# Maximum atomic spin moment and mean nearest-neighbour distance: crystals of space group R-3 that contain oxygen

Here are 9 crystals of space group R-3 that contain oxygen. The maximum atomic spin moment and mean nearest-neighbour distance in each row come from PBE calculations run in SIESTA.

```
crystal    max. spin moment of an atom (μB)  mean nearest-neighbour distance (Å)
TiMnO3                                  4.5                                1.937
VMnO3                                   4.2                                1.914
LiFePO4                                 3.5                                1.678
MnNiO3                                  2.9                                1.934
CoSnO3                                  2.6                                2.063
La2CrAlO6                               2.6                                2.039
TiCrO3                                  2.5                                1.991
LiCoPO4                                 2.5                                1.675
LiCuPO4                                 0.5                                1.678
```

Knowing the mean nearest-neighbour distance of a crystal in this table tells us little about its maximum atomic spin moment. The mean nearest-neighbour distance ranges from 1.675 Å for LiCoPO4 up to 2.063 Å for CoSnO3.

Calculations of this kind do not show whether all of these crystals can be made, and some of them exist only on paper.